Collected here are the minimum direct gap and electron affinity of 6 films that contain nitrogen, as obtained from AM05 calculations in SIESTA 5.4.2. Before these calculations, all structures were relaxed with PBE.

| crystal | crystal structure | film | minimum direct gap (eV) | electron affinity (eV) |
|---|---|---|---|---|
| GaAl3N4(010) | Cm | 7.9 Å | 2.458 | 3.16 |
| Al2GaInN4(11-20) | P3m1 | 8.1 Å | 1.317 | 3.98 |
| AlGaIn2N4(010) | Cm | 6.7 Å | 1.110 | 4.25 |
| Sc2AlIn2N5(010) | Imm2 | 6.9 Å | 0.952 | 3.13 |
| Y3Sc2InN6(010) | – | 7 Å, Y at the surface | 0.673 | 2.33 |
| Ba3BiN(10-10) | P6_3/mmc | 20.2 Å | 0.594 | 1.71 |

Among these crystals, the largest minimum direct gap belongs to GaAl3N4(010) (2.458 eV) and the smallest minimum direct gap to Ba3BiN(10-10) (0.594 eV). Where the electron affinity is larger, the minimum direct gap is mostly larger too. Compared with GaAl3N4(010), AlGaIn2N4(010) has the larger electron affinity (4.25 eV against 3.16 eV). Even so, its minimum direct gap is smaller: 1.110 eV against 2.458 eV. A mean minimum direct gap of 1.628 eV is found for the 3 crystals that contain gallium, compared with 0.740 eV for the others. Close in electron affinity (3.16 eV and 3.13 eV), the crystals GaAl3N4(010) and Sc2AlIn2N5(010) are far apart in minimum direct gap, at 2.458 eV and 0.952 eV.